### How crystals of four elements compare in effective electron mass and band gap

For 12 crystals of four elements, we calculated the effective electron mass and band gap with vdW-DF-C09, using SIESTA, and gathered the results in the table. Unlike the other properties, the mean atomic mass needs no calculation beyond simple arithmetic, since it comes straight from the formula.

```
crystal              mean atomic mass (u)  electron mass (mₑ)  band gap (eV)
Ba2SrSn3O9 (Cmmm)                    57.5               0.123            0.4
LiIn2AgTe4 (I-4)                    106.9               0.102            0.8
Cs3SnPb2Br9 (P-3m1)                 110.1               0.151            0.9
BaNa2SiTe4 (I-42m)                   90.2               0.352            1.0
YAl3P3N (Cm)                         34.6               0.471            1.1
Al2Cu2SeS3 (C2)                      44.5               0.228            1.8
Si2Ge3SnN8 (Pm)                      36.1               0.300            2.0
Na2TaNbO6 (R3)                       41.6               0.625            2.5
BaNa2SiS4 (I-42m)                    42.5               0.478            2.9
ZrHf2SnO8 (P1)                       57.9               1.379            3.1
BaSrCl2F2 (R-3m)                     55.6               0.893            3.8
NaCNO (R3m)                          16.3               0.613            4.4
```

ZrHf2SnO8 has the largest effective electron mass in the table, at 1.379 mₑ, and LiIn2AgTe4 the smallest, at 0.102 mₑ. There is a clear tendency here for a larger effective electron mass to come with a larger band gap.

Compare BaNa2SiTe4 with Al2Cu2SeS3. BaNa2SiTe4 has a larger effective electron mass, 0.352 mₑ against 0.228 mₑ, and still its band gap, at 1.0 eV, is smaller than that of Al2Cu2SeS3, at 1.8 eV. The effective electron mass barely differs between YAl3P3N (0.471 mₑ) and BaNa2SiS4 (0.478 mₑ), but the band gap clearly does, at 1.1 eV and 2.9 eV.